Computed net spin moment per atom, density of states near the Fermi level and degree of spin polarisation near the Fermi level of crystals that contain nickel

Let's start with the table. It holds the net spin moment per atom, density of states near the Fermi level and degree of spin polarisation near the Fermi level of 10 crystals that contain nickel, all computed with PBEsol in GPAW 26.7.0. The geometry of each crystal comes from an earlier relaxation with PBE.

```json
[
  {"crystal": "CoNiRu2Si4", "structure": "Pm", "net moment per atom (μB)": 0.02, "DOS within 0.2 eV of the Fermi level (states/eV per atom)": 0.360, "degree of spin polarisation (%)": 1},
  {"crystal": "MnCoNi2", "structure": "Pmmm", "net moment per atom (μB)": 1.49, "DOS within 0.2 eV of the Fermi level (states/eV per atom)": 1.056, "degree of spin polarisation (%)": 11},
  {"crystal": "FeCoNi2B2", "structure": "Fmm2", "net moment per atom (μB)": 0.50, "DOS within 0.2 eV of the Fermi level (states/eV per atom)": 0.931, "degree of spin polarisation (%)": 38},
  {"crystal": "Fe2Ni5Pt", "structure": "Pmmm", "net moment per atom (μB)": 1.19, "DOS within 0.2 eV of the Fermi level (states/eV per atom)": 0.791, "degree of spin polarisation (%)": 57},
  {"crystal": "CoNi2Pd", "structure": "P4/mmm", "net moment per atom (μB)": 0.83, "DOS within 0.2 eV of the Fermi level (states/eV per atom)": 1.126, "degree of spin polarisation (%)": 65},
  {"crystal": "MnCoNi3Pd3", "structure": "P-4m2", "net moment per atom (μB)": 1.10, "DOS within 0.2 eV of the Fermi level (states/eV per atom)": 1.111, "degree of spin polarisation (%)": 66},
  {"crystal": "CoNiCu", "structure": "P3m1", "net moment per atom (μB)": 0.73, "DOS within 0.2 eV of the Fermi level (states/eV per atom)": 1.111, "degree of spin polarisation (%)": 68},
  {"crystal": "FeCoNi", "structure": "I4mm", "net moment per atom (μB)": 1.64, "DOS within 0.2 eV of the Fermi level (states/eV per atom)": 1.143, "degree of spin polarisation (%)": 68},
  {"crystal": "Fe4Co3Ni", "structure": "Cmmm", "net moment per atom (μB)": 2.13, "DOS within 0.2 eV of the Fermi level (states/eV per atom)": 1.015, "degree of spin polarisation (%)": 69},
  {"crystal": "NiPd", "structure": "C2/m", "net moment per atom (μB)": 0.53, "DOS within 0.2 eV of the Fermi level (states/eV per atom)": 1.593, "degree of spin polarisation (%)": 78}
]
```

As a rough pattern, crystals with a higher density of states near the Fermi level also tend to have a higher degree of spin polarisation near the Fermi level, though not every pair follows it. Not every pair fits. For CoNi2Pd the density of states near the Fermi level is 1.126 states/eV per atom and for Fe4Co3Ni it is 1.015 states/eV per atom, so CoNi2Pd is ahead there. Its degree of spin polarisation near the Fermi level, however, is lower: 65 % for CoNi2Pd, 69 % for Fe4Co3Ni. The density of states near the Fermi level is highest for NiPd (1.593 states/eV per atom) and lowest for CoNiRu2Si4 (0.360 states/eV per atom).

It is worth remembering that some of these crystals exist only on paper, and calculations of this kind do not show which of them can be made.